Calculated effective electron mass and band gap of crystals that contain arsenic

The following table reports calculated effective electron mass and band gap for 7 crystals that contain arsenic, obtained with GLLB-SC in GPAW. The structures entering the calculations were taken from an earlier relaxation with r2SCAN+D3(BJ).

\begin{tabular}{lrrr}
\hline
crystal & structure & electron mass (mₑ) & band gap (eV) \\
\hline
As2O3 & Fd-3m & 1.6 & 6.6 \\
AsPO4 & Pnma & 1.3 & 7.7 \\
AsI3 & R-3 & 0.7 & 3.3 \\
SbAsS2I2 & Pmc2\_1 & 0.3 & 2.5 \\
SbAsS3 & C2/m & 0.3 & 1.4 \\
AsSI & Pnma & 0.3 & 2.3 \\
Cd2AsPSe6 & R3 & 0.2 & 2.0 \\
\hline
\end{tabular}

- The band gap and the effective electron mass are positively correlated: where the band gap is larger, the effective electron mass is usually larger too.
- For AsPO4 and As2O3 the trend is reversed: AsPO4 has the larger band gap of the two (7.7 eV against 6.6 eV), while its effective electron mass is smaller (1.3 mₑ against 1.6 mₑ).
- Of all entries, the effective electron mass is largest for As2O3, at 1.6 mₑ, and smallest for Cd2AsPSe6, at 0.2 mₑ.
- A mean effective electron mass of 0.3 mₑ is found for the 3 crystals that contain sulfur, and one of 1.0 mₑ for all others.